## Point defects in crystals that contain oxygen: computed distance to the site's neighbours and density of states near the Fermi level

For 7 point defects in crystals that contain oxygen, the distance to the site's neighbours and density of states near the Fermi level given here come from LDA calculations run in VASP.

<table>
<tr><th>crystal</th><th>crystal structure</th><th>defect</th><th>mean distance to neighbours (Å)</th><th>DOS within 0.4 eV of the Fermi level (states/eV per atom)</th></tr>
<tr><td>SnO</td><td>P4/nmm</td><td>25% Tl</td><td>2.4513</td><td>0.166</td></tr>
<tr><td>CuO</td><td>P4_2/mmc</td><td>12.5% N</td><td>1.8798</td><td>0.504</td></tr>
<tr><td>Ir3RuO8</td><td>C2/m</td><td>6.25% N</td><td>1.9205</td><td>0.441</td></tr>
<tr><td>ZnCuO2</td><td>P-4m2</td><td>12.5% Ga, +1% biaxial strain in the (001) plane</td><td>1.8604</td><td>0.563</td></tr>
<tr><td>HfMoCO</td><td>P3m1</td><td>11.1% Nb</td><td>2.2795</td><td>0.419</td></tr>
<tr><td>GeFe2O4</td><td>spinel</td><td>Al-doped, cell of 28 atoms</td><td>1.7699</td><td>0.492</td></tr>
<tr><td>VO2</td><td>P4_2/mnm</td><td>N-doped, cell of 24 atoms</td><td>1.8388</td><td>0.692</td></tr>
</table>

The density of states near the Fermi level tends to run against the distance to the site's neighbours: a larger distance to the site's neighbours usually comes with a lower density of states near the Fermi level. Compare ZnCuO2 with 12.5% Ga with Al-doped GeFe2O4: the distance to the site's neighbours is 1.8604 Å against 1.7699 Å, while the density of states near the Fermi level is 0.563 states/eV per atom against 0.492 states/eV per atom, so the density of states near the Fermi level of ZnCuO2 with 12.5% Ga is higher despite its larger distance to the site's neighbours. Among these crystals, the largest distance to the site's neighbours belongs to SnO with 25% Tl and the smallest distance to the site's neighbours to Al-doped GeFe2O4.